Here you will find 12 crystals of three elements together with their volume per atom, elastic constant C44 and minimum direct gap. Every value comes from an LDA calculation run in SIESTA 5.4.2.

```
crystal	volume per atom (Å³)	C44 (GPa)	minimum direct gap (eV)
Al2SeS (R3m)	22.280	11.25	2.354
ZnSnO2 (I4mm)	15.681	21.79	1.334
Zn3TeS2 (P3m1)	21.142	23.06	0.348
BaSnO2 (P4mm)	17.218	45.06	1.012
Si2GeSn (P-4m2)	23.764	57.09	0.229
MgSiN2 (P3m1)	10.687	57.64	1.755
LiTaO3 (cubic perovskite)	11.833	71.80	3.043
NaTaO3 (cubic perovskite)	11.987	83.20	2.966
HfPtSi (half-Heusler)	17.993	89.46	2.115
B2SbAs (P-4m2)	15.647	120.65	1.028
Mg3ZnO4 (P4/mmm)	9.205	134.93	3.809
MgSiN2 (I-42d)	10.432	171.86	3.598
```

Looking at volume per atom and elastic constant C44 side by side, most crystals with a larger volume per atom show a lower elastic constant C44. An example that goes the other way: the volume per atom of Si2GeSn (23.764 Å³) is larger than that of ZnSnO2 (15.681 Å³), and still Si2GeSn has a higher elastic constant C44, 57.09 GPa compared with 21.79 GPa. Among the crystals in the table, MgSiN2 (I-42d) has the highest elastic constant C44 at 171.86 GPa, and Al2SeS has the lowest at 11.25 GPa. Keep in mind that LDA tends to underestimate volumes a little, which makes densities come out slightly high.